# The volume per atom and density of crystals that contain strontium

Using VASP with PBEsol+D3(BJ), the volume per atom and density were calculated for 9 crystals that contain strontium, and the table below gives the values.

```
crystal,structure,volume per atom (Å³),density (g/cm³)
SrAlSiH,P3m1,17.6,3.39
SrSnO3,cubic perovskite,13.2,6.38
Sr3BiP,Pm-3m,35.5,4.71
Sr3BiAs,Pm-3m,37.3,4.87
SrSnO3,Pnma,13.1,6.46
Sr3BiN,Pm-3m,26.7,6.05
SrSnO3,Imma,13.1,6.46
SrSnO3,I4/mcm,13.0,6.47
Sr3SbAs,Pm-3m,36.7,4.15
```

At one end of the range lies SrSnO3 (I4/mcm), with a density of 6.47 g/cm³. At the other lies SrAlSiH, with 3.39 g/cm³. A tendency can be seen for the density to be lower in crystals whose volume per atom is larger. Compared with SrAlSiH, Sr3BiAs has the larger volume per atom (37.3 Å³ against 17.6 Å³). Even so, its density is higher: 4.87 g/cm³ against 3.39 g/cm³. Since density is mean atomic mass divided by volume per atom, a larger volume can be offset by heavier atoms. This is what happens for Sr3BiAs, whose atoms average 109.4 u against 35.9 u for SrAlSiH, which makes Sr3BiAs the denser crystal. Averaged over the 4 crystals that contain oxygen, the density is 6.44 g/cm³. For the remaining crystals the mean is 4.63 g/cm³.